**Calculated Fermi velocity and density of states near the Fermi level of crystals that contain niobium**

Using Quantum ESPRESSO and LDA, we obtained the Fermi velocity and density of states near the Fermi level of 21 crystals that contain niobium, listed in the table that follows. Unlike the calculated values, the mean atomic mass comes from the formula rather than from the calculations.

```
crystal                mean atomic mass (u)  mean Fermi velocity (×10⁵ m/s)  DOS within 0.2 eV of the Fermi level (states/eV per atom)
Nb2AsP (Imm2)                            73                             3.4                                                      0.170
NbAlN2 (R-3m)                            37                             4.6                                                      0.226
NbN (wurtzite)                           53                             3.3                                                      0.295
NbC (rock salt)                          52                             8.3                                                      0.356
NbWB2 (Amm2)                             75                             6.0                                                      0.366
NbMoN2 (P-3m1)                           54                             6.2                                                      0.376
NbMoN2 (Pmm2)                            54                             4.7                                                      0.382
NbIr3 (Cu3Au type)                      167                             6.2                                                      0.390
NbRuN2 (R-3m)                            55                             5.7                                                      0.411
TaNbC2 (P-6m2)                           74                             6.4                                                      0.415
NbPd3 (I4/mmm)                          103                             4.7                                                      0.456
NbCrN2 (R-3m)                            43                             5.1                                                      0.496
NbSi (Cmmm)                              60                             7.3                                                      0.515
NbMo2 (P-3m1)                            95                             7.7                                                      0.534
NbW (Cmmm)                              138                             8.1                                                      0.573
NbGaNi2 (Heusler)                        70                             3.4                                                      0.581
NbP (rock salt)                          62                             6.9                                                      0.702
NbMo (R-3m)                              94                             6.1                                                      0.828
NbAs (rock salt)                         84                             5.6                                                      0.843
NbIrRu2 (P4/mmm)                        122                             5.0                                                      0.891
NbPtSi (half-Heusler)                   105                             2.3                                                      1.296
```

The Fermi velocity and the mean atomic mass vary largely independently of each other across the table. Looking at the Fermi velocity, the largest value belongs to NbC (8.3 ×10⁵ m/s) and the smallest to NbPtSi (2.3 ×10⁵ m/s).